### Crystals with the rock-salt structure compared by formation energy, density and lattice parameter a

Here are 14 crystals with the rock-salt structure. Their formation energy, density and lattice parameter a were calculated with WC in SIESTA 5.4.2. Mean atomic masses are from the formulas, not from the runs.

| crystal | formation energy (eV/atom) | density (g/cm³) | mean atomic mass (u) | a (Å) |
|---|---|---|---|---|
| MgO | -2.88 | 3.5 | 20.15 | 4.24 |
| CsBr | -2.13 | 3.8 | 106.41 | 7.18 |
| RbO | -0.60 | 3.9 | 50.73 | 5.59 |
| GeS | -0.37 | 4.5 | 52.34 | 5.37 |
| AlAs | -0.26 | 4.6 | 50.95 | 5.29 |
| SrTe | -1.85 | 4.9 | 107.61 | 6.61 |
| SrO | -2.98 | 5.1 | 51.81 | 5.13 |
| GeSe | -0.29 | 5.7 | 75.80 | 5.63 |
| YN | -2.11 | 5.9 | 51.46 | 4.86 |
| GeTe | -0.11 | 6.3 | 100.11 | 5.97 |
| MoP | -0.06 | 7.0 | 63.46 | 4.93 |
| PbS | -0.65 | 7.6 | 119.63 | 5.94 |
| PbTe | -0.40 | 8.2 | 167.40 | 6.48 |
| HfB | -0.50 | 11.4 | 94.65 | 4.80 |

The mean atomic mass and the lattice parameter a tend to move together: higher mean atomic mass, larger lattice parameter a. HfB and RbO go against this: HfB has the higher mean atomic mass (94.65 u vs 50.73 u), yet its lattice parameter a is smaller (4.80 Å vs 5.59 Å). Down the group, the lattice parameter a goes up step by step (GeS 5.37 Å, GeSe 5.63 Å, GeTe 5.97 Å).